Here we compare 10 point defects in crystals that contain silicon in terms of their distance to the site's neighbours and change in volume per atom. The values were computed with r2SCAN, using VASP 6.6.1.

```
crystal   crystal structure                      defect  mean distance to neighbours (Å)  change in volume (%)
Si5Ge6Sn                 Pm   C-doped, cell of 24 atoms                             2.06                 −5.12
MoSi2                P6_222                     16.7% V                             2.59                 −0.92
SiGeSn                 Pmm2                      25% In                             2.76                 −0.31
Si4Ge7Sn               P3m1                       25% P                             2.49                 −0.16
ZrSiS                P4/nmm  Zn-doped, cell of 24 atoms                             2.67                  0.10
Ru4SiGe3                 R3  Al-doped, cell of 32 atoms                             2.51                  0.20
CoNi2Si6             I4/mmm  As-doped, cell of 36 atoms                             2.36                  1.33
Si5GeN8                  Pm  Al-doped, cell of 28 atoms                             1.82                  1.69
PtSi                   Pnma  Sn-doped, cell of 32 atoms                             2.84                  3.14
SiGe2Sn               P-4m2                      25% Sb                             2.74                  6.70
```

Knowing the change in volume per atom of a crystal here tells us little about its distance to the site's neighbours, since the two do not appear to be related in any clear way.